We calculated lattice parameter a, band gap and density for 7 crystals of space group R-3c. The method was AM05 and the program was VASP. The results are collected in the table below.

| crystal | a (Å) | band gap (eV) | density (g/cm³) |
|---|---|---|---|
| AlF3 | 5.029 | 7.8 | 3.047 |
| YAlO3 | 5.258 | 5.1 | 5.408 |
| InBO3 | 4.858 | 2.9 | 5.455 |
| Zr3C | 5.671 | 0.0 | 6.445 |
| Zr3N | 5.609 | 0.0 | 6.761 |
| LiBiO3 | 5.433 | 0.6 | 7.184 |
| LiTaO3 | 5.201 | 3.2 | 7.330 |

The band gap and the lattice parameter a tend to move in opposite directions. A crystal with a larger band gap usually has a smaller lattice parameter a. YAlO3 and InBO3 go against this tendency. YAlO3 has the larger band gap of the two (5.1 eV and 2.9 eV), but its lattice parameter a of 5.258 Å is larger than that of InBO3, which is 4.858 Å. For the lattice parameter a, a mean of 5.188 Å holds for the 4 crystals that contain oxygen, and a mean of 5.436 Å for the others. The lattice parameter a is largest for Zr3C (5.671 Å) and smallest for InBO3 (4.858 Å).

Band gaps calculated with AM05 are usually smaller than measured ones.